I calculated the mean nearest-neighbour distance and surface energy of 15 films with (11-20) faces with PET-OMat-S in UPET, and the results are in the table below.

```
crystal           crystal structure   film  mean nearest-neighbour distance (Å)  surface energy (J/m²)
Zr2Hf2CN3(11-20)                R3m  8.1 Å                               2.1713                  2.511
HfSiC2(11-20)                P6_3mc  5.0 Å                               1.9112                  1.598
TaW2N3(11-20)                 P-6m2  8.7 Å                               2.1258                  1.869
Li2Zn(11-20)                    R3m  8.5 Å                               2.6271                  0.439
CdPb3S4(11-20)                 R-3m  8.3 Å                               2.6768                  0.185
Cd5TeSeS3(11-20)                R3m  8.5 Å                               2.5722                  0.236
WMoN2(11-20)               P6_3/mmc  7.2 Å                               2.1068                  2.244
NiTeSe(11-20)                  P3m1  7.5 Å                               2.3894                  0.591
MnCo(11-20)                 WC type  8.5 Å                               2.4206                  2.775
GaAlAs2(11-20)                  R3m  8.1 Å                               2.4633                  0.631
Cu2Au(11-20)              CdI2 type  7.0 Å                               2.5119                  1.194
Al2BiAs(11-20)                  R3m  8.6 Å                               2.5479                  0.395
CrTe(11-20)               NiAs type  6.2 Å                               2.7520                  0.487
CoAg(11-20)                    R-3m  9.5 Å                               2.5238                  1.010
GaAlP2(11-20)                  P3m1  9.7 Å                               2.3529                  0.741
```

The surface energy ranges from 0.185 J/m² for CdPb3S4(11-20) to 2.775 J/m² for MnCo(11-20). Looking down the columns, the crystals with the larger mean nearest-neighbour distance usually have the lower surface energy. MnCo(11-20) and HfSiC2(11-20) go against this. The mean nearest-neighbour distance of MnCo(11-20) is larger (2.4206 Å against 1.9112 Å), but its surface energy is higher than that of HfSiC2(11-20) (2.775 J/m² against 1.598 J/m²). Of Cu2Au(11-20) and NiTeSe(11-20), Cu2Au(11-20) has the larger mean nearest-neighbour distance, 2.5119 Å to 2.3894 Å, and still its surface energy (1.194 J/m²) is higher than that of NiTeSe(11-20) (0.591 J/m²). So this pair breaks the tendency too. NiTeSe(11-20) and MnCo(11-20) are a useful pair here: almost the same mean nearest-neighbour distance (2.3894 Å versus 2.4206 Å), but a clearly different surface energy (0.591 J/m² versus 2.775 J/m²).